## A table of bulk modulus and Poisson's ratio for crystals that contain zinc

For 7 crystals that contain zinc, the bulk modulus and Poisson's ratio were calculated with PET-OMAD-S+D3(BJ) using UPET, and the results are given below.

| crystal | structure | bulk modulus (GPa) | Poisson's ratio |
|---|---|---|---|
| Zn2IN | P3m1 | 58.09 | 0.3867 |
| Zn2NCl | R3m | 58.40 | 0.3850 |
| ZnCd2S3 | Imm2 | 69.59 | 0.3647 |
| ZnHgSe2 | P3m1 | 59.65 | 0.3611 |
| Zn3GaBN4 | Cc | 92.30 | 0.3539 |
| Zn6SeS5 | P-4m2 | 78.88 | 0.3205 |
| ZnBeS2 | Pmc2_1 | 88.55 | 0.2816 |

Among these crystals, the bulk modulus is highest for Zn3GaBN4 (92.30 GPa) and lowest for Zn2IN (58.09 GPa). Crystals with a higher bulk modulus mostly have a lower Poisson's ratio. ZnCd2S3 and ZnHgSe2 break the pattern. The bulk modulus is 69.59 GPa for ZnCd2S3 and 59.65 GPa for ZnHgSe2, yet the Poisson's ratio of ZnCd2S3, 0.3647, is higher than the 0.3611 of ZnHgSe2.